Crystals that contain selenium: transverse speed of sound, elastic constant C12 and elastic constant C11

For 15 crystals that contain selenium, the transverse speed of sound, elastic constant C12 and elastic constant C11 shown below come from calculations with PET-OMAD-S+D3(BJ), run in UPET.

```
crystal,transverse speed of sound (km/s),C12 (GPa),C11 (GPa)
InCd2AgSe4 (I-42m),1.512,52.54,67.5
LiGaSe2 (P-3m1),2.140,52.39,113.5
Mg5TeSe4 (I4/m),3.076,35.87,131.6
InCd2CuSe4 (I-42m),1.673,54.10,72.4
AsPTe2Se (R3m),2.004,35.46,98.8
ZnHgSe2 (P3m1),1.599,47.82,80.2
Mg3Te2Se (P3m1),1.574,37.09,55.0
Cd6SeS5 (P-4m2),1.692,43.18,89.1
Mg2SeS (P-4m2),2.161,36.62,78.5
GaBiSeO6 (P312),3.122,133.89,282.2
Zn3TeSe2 (P6_3mc),2.114,48.97,98.2
Zn2BeSeS2 (I-4m2),2.905,37.24,140.8
Zn7Se3S4 (R3m),2.516,53.41,125.5
Be2SeS (I-42d),4.064,60.78,143.4
Zn5Te3Se2 (I-4m2),2.062,28.29,100.5
```

Looking at elastic constant C11 alone, GaBiSeO6 leads with 282.2 GPa, and Mg3Te2Se trails with 55.0 GPa. Where the transverse speed of sound is higher, the elastic constant C11 is mostly higher too. The tendency has exceptions, among them Mg2SeS and AsPTe2Se. Although the transverse speed of sound of Mg2SeS is higher, at 2.161 km/s against 2.004 km/s, its elastic constant C11 is lower: 78.5 GPa against 98.8 GPa. With a transverse speed of sound of 3.076 km/s against 3.122 km/s, Mg5TeSe4 and GaBiSeO6 are close in that respect. Their elastic constants C11 are not, at 131.6 GPa and 282.2 GPa.